**Calculated change in volume per atom, distance to the site's neighbours and substitution energy of point defects in crystals that contain silicon**

We calculate the change in volume per atom, distance to the site's neighbours and substitution energy of 8 point defects in crystals that contain silicon with SevenNet-l3i5, using SevenNet, and collect the values in the table below.

| crystal | crystal structure | defect | change in volume (%) | mean distance to neighbours (Å) | substitution energy (eV) |
|---|---|---|---|---|---|
| TiSi2 | Fddd | Mo-doped, cell of 36 atoms | -0.2 | 2.676 | 0.00 |
| NbPt2Si3 | Pmc2_1 | Ta-doped, cell of 24 atoms | -0.1 | 2.757 | 0.19 |
| HfTiSi4 | C2/m | Sc-doped, cell of 36 atoms | 0.1 | 2.768 | 0.10 |
| Cu2HgSiSe4 | I-4 | Al-doped, cell of 32 atoms | 0.4 | 2.428 | -1.12 |
| TiSiC2 | P3m1 | Nb-doped, cell of 36 atoms | 0.7 | 2.049 | 0.54 |
| SiGeO4 | C2 | F-doped, cell of 36 atoms | 1.6 | 1.781 | 1.32 |
| Si3GeO8 | Cmmm | F-doped, cell of 24 atoms | 1.9 | 2.014 | 0.93 |
| SiO2 | P4_2/mnm | P-doped, cell of 24 atoms | 5.6 | 2.077 | 9.11 |

The table shows a general tendency for the substitution energy to increase along with the change in volume per atom, although not in every case. An exception is Al-doped Cu2HgSiSe4: its change in volume per atom of 0.4 % is larger than that of Ta-doped NbPt2Si3 (-0.1 %), while its substitution energy of -1.12 eV is lower than that of Ta-doped NbPt2Si3 (0.19 eV).

All defects here carry no charge. Their energies assume exchange of atoms with the pure elements.